## Table of density and elastic constant C11 for crystals of space group P3m1 that contain platinum

I calculated the density and elastic constant C11 of 9 crystals of space group P3m1 that contain platinum with MACE-MPA-0, using MACE, and collected the results in the following table. Unlike the other columns, the mean atomic mass did not come from the calculations, since it follows from the formula alone.

```
crystal      density (g/cm³)  mean atomic mass (u)  C11 (GPa)
CoNiPt                  13.4                   104        387
Co3PdPt2                13.6                   112        358
CoPtSi                  11.6                    94        310
CuAgPtIr                15.4                   140        300
Ni3PtRu3Ge4             10.2                    88        285
Al2GaPt2                10.5                   103        223
Ni4Pt3SiGe3             11.1                    97        197
Ni2Pt2RuSi4              8.9                    80        170
Ta4PtSnC4               11.5                   109        157
```

Of all the crystals in the table, CoNiPt had the highest elastic constant C11 (387 GPa), and Ta4PtSnC4 had the lowest elastic constant C11 (157 GPa). Crystals with a higher elastic constant C11 tended to have a higher density as well.

Ni3PtRu3Ge4 and Ta4PtSnC4 went against this. With 285 GPa, Ni3PtRu3Ge4 had a higher elastic constant C11 than Ta4PtSnC4, which had 157 GPa. Even so, the density of Ni3PtRu3Ge4, 10.2 g/cm³, was lower than that of Ta4PtSnC4, 11.5 g/cm³. Averaged over the 3 crystals that contain cobalt, the elastic constant C11 was 352 GPa. For the other crystals it was 222 GPa.